The table below holds 10 crystals that contain antimony. Its columns give the band gaps. The values come from calculations with PBE0 in VASP 6.6.1. Before these calculations, all structures had been relaxed with PBE+D3(BJ). The mean atomic mass is not a calculated result. It follows directly from the formula.

| crystal | structure | mean atomic mass (u) | band gap (eV) |
|---|---|---|---|
| SbSBr | Pnma | 77.9 | 3.000 |
| BiSbTe2Se | R3m | 133.0 | 0.854 |
| Sb8SeS11 | Pm | 70.3 | 2.364 |
| Sb2S3 | P-3m1 | 67.9 | 1.354 |
| SbI3Cl5F3 | P1 | 61.4 | 3.235 |
| Sb4Te5S | Pm | 115.7 | 0.911 |
| InSb3Te3Se3 | R3m | 110.0 | 0.924 |
| SbI3F8 | P-1 | 54.5 | 3.490 |
| Sb2S3 | Pnma | 67.9 | 2.450 |
| Sb2SeS2 | Pnma | 77.3 | 2.185 |

A higher mean atomic mass usually means a smaller band gap in this table. The link is a tendency, not an exact one. Compare SbSBr with Sb2S3 (P-3m1). The mean atomic mass of SbSBr is higher, 77.9 u against 67.9 u. But the band gap of SbSBr is larger, 3.000 eV against 1.354 eV.

SbI3F8 has the largest band gap here, 3.490 eV. BiSbTe2Se has the smallest, 0.854 eV. The mean band gap is 0.896 eV for the 3 crystals that contain tellurium. It is 2.583 eV for the others.